**Calculated maximum shift of a host atom and outward shift of the neighbours of point defects in crystals that contain germanium**

The table below lists the maximum shift of a host atom and outward shift of the neighbours of 19 point defects in crystals that contain germanium, calculated with Tersoff in LAMMPS.

| crystal | crystal structure | defect | max. shift of a host atom (Å) | mean outward shift of neighbours (Å) |
|---|---|---|---|---|
| Si3Ge7 | R3m | Ge vacancy (site 1 of 7), cell of 29 atoms | 2.518 | −0.631 |
| SiGe4 | C2/m | Ge vacancy (site 2 of 4), cell of 29 atoms | 2.506 | −0.630 |
| SiGe9 | R3m | Ge vacancy (site 7 of 9), cell of 29 atoms | 0.602 | −0.171 |
| Si15Ge | P3m1 | Si vacancy (site 13 of 15), cell of 47 atoms | 0.606 | −0.086 |
| Si4Ge | R-3m | Si-on-Ge antisite, cell of 30 atoms | 0.035 | −0.034 |
| SiGe3 | C2/m | Si-on-Ge antisite (next to 2 Ge and 2 Si), cell of 32 atoms | 0.035 | −0.034 |
| Si5Ge2 | Cm | Ge-on-Si antisite (site 9 of 10), cell of 28 atoms | 0.037 | 0.034 |
| Si7Ge5 | P3m1 | Ge-on-Si antisite (site 1 of 7), cell of 36 atoms | 0.036 | 0.035 |
| Si7Ge | R3 | Ge-on-Si antisite (site 1 of 3), cell of 32 atoms | 0.044 | 0.043 |
| SiGe | P3m1 | Ge vacancy (next to 4 Ge), cell of 53 atoms | 0.141 | 0.076 |
| SiGe11 | Cm | Ge vacancy (site 2 of 11), cell of 23 atoms | 0.109 | 0.089 |
| Ge | P6_3/mmc | Ge vacancy (site 2 of 2), cell of 31 atoms | 0.113 | 0.094 |
| Si3Ge5 | R3m | Si vacancy (site 3 of 3), cell of 31 atoms | 0.127 | 0.121 |
| SiGe15 | P3m1 | Ge vacancy (site 12 of 15), cell of 47 atoms | 0.132 | 0.123 |
| Si5Ge3 | C2/c | Si vacancy (site 2 of 3), cell of 31 atoms | 0.199 | 0.165 |
| Si3Ge | P3m1 | Si vacancy (site 7 of 9), cell of 47 atoms | 0.182 | 0.171 |
| Si3Ge2 | Imm2 | Si vacancy (site 3 of 6), cell of 29 atoms | 0.247 | 0.193 |
| Si11Ge | Pmm2 | Si vacancy (site 3 of 7), cell of 23 atoms | 0.267 | 0.233 |
| Si5Ge | P3m1 | Si vacancy (site 3 of 5), cell of 23 atoms | 0.755 | 0.612 |

The outward shift of the neighbours does not appear to follow the maximum shift of a host atom in any consistent way across this set of crystals.